### Table of effective electron mass and mean nearest-neighbour distance for sheets that contain gallium

VASP calculations with r2SCAN supplied the effective electron mass and mean nearest-neighbour distance of the 7 sheets that contain gallium tabulated below.

```
crystal     electron mass (mₑ)  mean nearest-neighbour distance (Å)
GaIn5Te6                 0.175                               2.7487
GaIn3Te4                 0.197                               2.7362
Ga2TeSe                  0.170                               2.5045
Ga8Te3Se5                0.202                               2.4844
Ga2TeS                   0.220                               2.4699
Ga6TeSe2S3               0.202                               2.4224
Ga2SeS                   0.349                               2.4001
```

In most cases, a crystal whose mean nearest-neighbour distance is larger has a smaller effective electron mass. Against the trend, GaIn5Te6 combines a larger mean nearest-neighbour distance than Ga2TeSe (2.7487 Å versus 2.5045 Å) with a larger effective electron mass (0.175 mₑ versus 0.170 mₑ). Of the crystals listed, GaIn5Te6 has the largest mean nearest-neighbour distance, 2.7487 Å, and Ga2SeS the smallest, 2.4001 Å.